**Calculated minimum direct gap and reflectance at 589 nm for crystals of four elements**

Below are minimum direct gap and reflectance at 589 nm of 9 crystals of four elements. All values were calculated in VASP with mTASK. All calculations used structures relaxed earlier with r2SCAN.

```
crystal,minimum direct gap (eV),reflectance at 589 nm (%)
SrCaSn2O6 (P4/mmm),3.15,7.89
Sc2In2Sb3F3 (C2),0.40,38.06
Ga2TeSeS (Cc),3.17,17.01
CaMg2SbN (P4/mmm),1.25,25.98
CaMg2BiN (P4/mmm),0.87,27.68
Sc2In2P3F3 (C2),1.60,23.96
CaMg2PN (P4/mmm),1.72,21.88
CaMg2AsN (P4/mmm),1.44,23.48
SrCaZr2O6 (P4/mmm),4.96,9.35
```

In most cases a crystal with a higher reflectance at 589 nm has a smaller minimum direct gap. The trend does not hold for Ga2TeSeS and SrCaSn2O6. Ga2TeSeS has the higher reflectance at 589 nm, 17.01 % against 7.89 %, but its minimum direct gap is larger, 3.17 eV against 3.15 eV. The series CaMg2PN 21.88 %, CaMg2AsN 23.48 %, CaMg2SbN 25.98 %, CaMg2BiN 27.68 % changes one element down a group, and the reflectance at 589 nm grows with each step.